Here we compare 8 crystals that contain cadmium. We calculate their band gaps with MS2, using GPAW 26.7.0. All structures here are relaxed beforehand with PBEsol. The formula fixes the mean atomic mass, so no calculation enters it.

```
crystal	structure	mean atomic mass (u)	band gap (eV)
CdTe	NiAs type	120.0	0.000
CdAuSb	half-Heusler	143.7	0.000
CdS	zinc blende	72.2	1.452
CdCuSb	half-Heusler	99.2	0.000
Cd2Hg6Se3S5	P3m1	114.1	0.000
ZnCd2Te3	I-4m2	112.2	1.109
MgZn2CdS4	P3m1	49.5	2.079
CdZnS2	P3m1	60.5	1.785
```

The mean band gap comes to 1.658 eV for the 3 crystals that contain zinc, against 0.290 eV for the rest. The band gap and the mean atomic mass mostly move in opposite directions in this table. ZnCd2Te3 and CdCuSb break the tendency. The band gap is larger for ZnCd2Te3 (1.109 eV, against 0.000 eV), while the mean atomic mass is higher for ZnCd2Te3 (112.2 u, against 99.2 u).